Calculated density, band gap and volume per atom of crystals of space group P2_1/m

For 14 crystals of space group P2_1/m, density, band gap and volume per atom were calculated with r2SCAN, using VASP.

| crystal | density (g/cm³) | band gap (eV) | volume per atom (Å³) |
|---|---|---|---|
| RbGeCl3 | 2.830 | 4.07 | 31.030 |
| Ba2GeSe2S2 | 4.551 | 2.22 | 29.677 |
| Ba2HI2F | 5.203 | 3.94 | 29.175 |
| Ge3Sn | 5.415 | 0.00 | 25.804 |
| Nb2Se3 | 6.814 | 0.00 | 20.602 |
| BaTeO3 | 5.559 | 3.10 | 18.694 |
| LaCBrN2 | 5.057 | 3.66 | 16.999 |
| HfTaSiGe | 11.505 | 0.00 | 16.604 |
| WMo3 | 12.155 | 0.00 | 16.110 |
| HfTi3Si4 | 5.880 | 0.00 | 15.336 |
| PdPt3Si4 | 11.106 | 0.00 | 15.027 |
| CoPt3Si4 | 11.104 | 0.00 | 14.141 |
| Ge2SnN4 | 5.522 | 1.60 | 13.747 |
| In2O3 | 7.571 | 1.01 | 12.178 |

The highest density belongs to WMo3 (12.155 g/cm³), the lowest to RbGeCl3 (2.830 g/cm³). The band gap and the density tend to move in opposite directions: a larger band gap mostly comes with a lower density. An exception: In2O3 has a larger band gap than Ge3Sn (1.01 eV against 0.00 eV), while its density is higher (7.571 g/cm³ against 5.415 g/cm³). Ba2HI2F and Ba2GeSe2S2 likewise go against the tendency. The band gap of Ba2HI2F is larger (3.94 eV against 2.22 eV), and still its density is higher (5.203 g/cm³ against 4.551 g/cm³). 4 crystals here contain silicon. Their density averages 9.899 g/cm³, against 6.068 g/cm³ for the others.

Not every crystal here is known to be makeable. Calculations of this kind cannot settle that, and some of these crystals exist only on paper.